# Table of effective hole mass, volume per atom and elastic constant C13 for crystals of space group P3m1 that contain oxygen

For 6 crystals of space group P3m1 that contain oxygen, we calculated the effective hole mass, volume per atom and elastic constant C13 with r2SCAN, using the unnamed plane-wave code. The results are collected in the table. The mean atomic mass follows from the formula of each crystal, so it is not a calculated result.

```
crystal      hole mass (mₑ)  volume per atom (Å³)  C13 (GPa)  mean atomic mass (u)
Rb2KTaNb2O9           1.698                 13.32       47.4                 48.05
Zn5CdS3O3             0.424                 16.30       67.4                 48.62
SrCeO3                2.826                 15.34       71.2                 55.15
LaScO3                1.960                 13.89       78.2                 46.37
MgZn2O3               0.946                 11.81       91.5                 33.84
Mg2ZnCdO4             1.262                 12.86       94.3                 36.30
```

If you compare the elastic constant C13 and the mean atomic mass column, you will see that a higher elastic constant C13 mostly goes with a lower mean atomic mass. One exception is SrCeO3, whose elastic constant C13 of 71.2 GPa is higher than the 47.4 GPa of Rb2KTaNb2O9, whilst its mean atomic mass, 55.15 u, is higher than 48.05 u. The 3 crystals that contain zinc have a mean elastic constant C13 of 84.4 GPa, the others one of 65.6 GPa. The elastic constant C13 ranges from 47.4 GPa for Rb2KTaNb2O9 to 94.3 GPa for Mg2ZnCdO4.